Table of density, maximum zone-centre phonon frequency without LO shift and lattice parameter a, crystals of space group R3m that contain selenium

The table below lists the density, maximum zone-centre phonon frequency without LO shift and lattice parameter a of 9 crystals of space group R3m that contain selenium, calculated with optB88-vdW in SIESTA 5.4.2.

```
crystal    density (g/cm³)  max. phonon at Γ, no LO shift (cm⁻¹)   a (Å)
Al2SeS               2.845                                470.45  3.7113
ScSbTeSe2            5.438                                244.94  4.0515
ZnHgSeS              6.398                                285.35  4.0635
ScBiTeSe2            6.281                                237.82  4.0948
ZnCdSeS              4.818                                271.01  4.0998
Zn4TeSe3             5.259                                243.26  4.1224
CdHgSeS              6.221                                255.40  4.3194
Cd2TeSe              5.464                                174.71  4.5261
Hg2TeSe              7.536                                163.56  4.5633
```

Crystals with a higher maximum zone-centre phonon frequency without LO shift tend to have a smaller lattice parameter a. Comparing CdHgSeS with ScBiTeSe2 gives a counterexample. The maximum zone-centre phonon frequency without LO shift is higher for CdHgSeS (255.40 cm⁻¹ against 237.82 cm⁻¹), while the lattice parameter a is larger (4.3194 Å against 4.0948 Å).